## Worked example: lattice parameter a, lattice parameter b and density of crystals of space group P2_1 that contain antimony

We begin with a table of 6 crystals of space group P2_1 that contain antimony, giving the lattice parameter a, lattice parameter b and density of each as calculated with PET-MAD-S 1.6 in the program UPET.

\begin{tabular}{lrrr}
\hline
crystal & a (Å) & b (Å) & density (g/cm³) \\
\hline
Pd2Sb2TeSe & 6.511 & 6.5121 & 8.0 \\
Ru2Sb2TeS & 6.447 & 6.3930 & 8.2 \\
Ir2SbAsS2 & 5.957 & 5.9562 & 10.1 \\
Al2GaInSbAs3 & 5.904 & 5.8906 & 4.7 \\
Co2SbAsS2 & 5.712 & 5.7114 & 6.7 \\
InCo2Sb & 4.939 & 4.9475 & 9.6 \\
\hline
\end{tabular}

The ranking by lattice parameter b and the ranking by lattice parameter a agree in every place.